Crystals that contain germanium: density of states near the Fermi level, maximum atomic spin moment and degree of spin polarisation near the Fermi level

We calculated the density of states near the Fermi level, maximum atomic spin moment and degree of spin polarisation near the Fermi level of 6 crystals that contain germanium. The method was rMGGAC, and the program was VASP. The geometries used here come from an earlier relaxation with PBEsol. The column for mean atomic mass needs no calculation. The formula of each crystal determines it.

```
crystal            mean atomic mass (u)  DOS within 0.2 eV of the Fermi level (states/eV per atom)  max. spin moment of an atom (μB)  degree of spin polarisation (%)
Mn3Ge2Pb (P6/mmm)                    86                                                       0.69                             2.919                              0.1
GaFe6Ge2 (P-62m)                     61                                                       0.66                             2.647                             68.6
AlFe6Ge2 (P-62m)                     56                                                       0.62                             2.662                             66.4
Mn3Ge2Sn (P6/mmm)                    71                                                       0.49                             2.637                             23.2
Fe6Ge2B (P-62m)                      55                                                       0.43                             2.569                             70.2
Fe6Ge2C (P-62m)                      55                                                       0.37                             2.501                             31.2
```

There is a tendency for maximum atomic spin moment and density of states near the Fermi level to move in the same direction. Crystals with a larger maximum atomic spin moment mostly show a higher density of states near the Fermi level. AlFe6Ge2 and GaFe6Ge2 run against this trend. AlFe6Ge2 has the larger maximum atomic spin moment (2.662 μB against 2.647 μB). Yet its density of states near the Fermi level is lower, at 0.62 states/eV per atom against 0.66 states/eV per atom. Compare GaFe6Ge2 and Mn3Ge2Sn. Their maximum atomic spin moments are 2.647 μB and 2.637 μB, nearly equal. Their densities of states near the Fermi level are 0.66 states/eV per atom and 0.49 states/eV per atom, clearly different.